We run VASP with PBE on 7 sheets that contain sulfur and report their calculated electron affinity, ionisation energy and minimum direct gap in the table. A relaxation with PBE+D3(BJ) precedes these calculations and fixes the structures.

```
crystal             form  electron affinity (eV)  ionisation energy (eV)  minimum direct gap (eV)
NbS2Cl2         2 layers                    4.02                   5.514                      1.5
MoS2            3 layers                    4.28                   5.291                      1.7
Al2Cu2Bi2S3Cl8  2 layers                    4.91                   6.210                      1.3
ZrS2            3 layers                    5.39                   6.350                      1.6
In2SeS          2 layers                    4.49                   5.751                      1.3
WMoS4           3 layers                    4.18                   5.221                      1.6
Sn3Se2S4        2 layers                    5.22                   6.090                      0.9
```

The table places ZrS2 at the top in ionisation energy, with 6.350 eV, and WMoS4 at the bottom, with 5.221 eV. Where the ionisation energy is higher, the electron affinity is usually larger too. NbS2Cl2 and MoS2 run against this tendency: NbS2Cl2 has the higher ionisation energy of the two (5.514 eV against 5.291 eV), yet its electron affinity, 4.02 eV, is smaller than that of MoS2, 4.28 eV.